Maximum shift of a host atom and defect formation energy of selenium vacancies in crystals that contain selenium

Calculated maximum shift of a host atom and defect formation energy are tabulated for 15 selenium vacancies in crystals that contain selenium. Calculations were done with SevenNet-l3i5+D3(BJ) in SevenNet.

| crystal | crystal structure | defect | max. shift of a host atom (Å) | defect formation energy (eV) |
|---|---|---|---|---|
| TeSe | P3_221 | Se vacancy, cell of 23 atoms | 2.049 | 0.285 |
| InSe | P6_3/mmc | Se vacancy, −4.5% biaxial strain in the (0001) plane, cell of 31 atoms | 0.203 | 0.812 |
| HfSe2 | CdI2 type | Se vacancy, +1.5% biaxial strain in the (0001) plane, cell of 26 atoms | 0.337 | 0.819 |
| Se | P3_121 | Se vacancy, −0.8% biaxial strain in the (0001) plane, cell of 26 atoms | 0.660 | 0.847 |
| GeAsSe | – | Se vacancy, sheet, cell of 23 atoms | 0.363 | 0.933 |
| As2Se3 | C2/m | Se vacancy (site 3 of 3), cell of 29 atoms | 0.272 | 0.950 |
| BiSe | P-3m1 | Se vacancy (site 3 of 3), cell of 35 atoms | 0.161 | 1.077 |
| Ga3InSe4 | P3m1 | Se vacancy (site 4 of 4), cell of 31 atoms | 0.291 | 1.530 |
| SiSe2 | Ibam | Se vacancy, cell of 47 atoms | 0.262 | 1.657 |
| Hf4TiSe10 | P-3m1 | Se vacancy (site 4 of 5), cell of 59 atoms | 0.274 | 2.413 |
| WMoSe3S | P3m1 | Se vacancy (site 3 of 3), cell of 23 atoms | 0.048 | 2.636 |
| YGaSe3 | P3m1 | Se vacancy (next to 3 Ga), cell of 34 atoms | 0.952 | 2.821 |
| Hf3TiSe8 | P2/m | Se vacancy (site 2 of 4), cell of 23 atoms | 0.102 | 3.289 |
| Zn2TeSe | R3m | Se vacancy, cell of 27 atoms | 0.983 | 3.349 |
| Zn6TeSe4S | P3m1 | Se vacancy (site 3 of 4), cell of 35 atoms | 0.793 | 3.816 |

Of all entries, the Se vacancy in TeSe has the largest maximum shift of a host atom (2.049 Å) and the Se vacancy in WMoSe3S the smallest (0.048 Å). No consistent trend links the defect formation energy to the maximum shift of a host atom across these crystals.

Neutral defects are considered. Energies are given for atoms exchanged with the pure elements.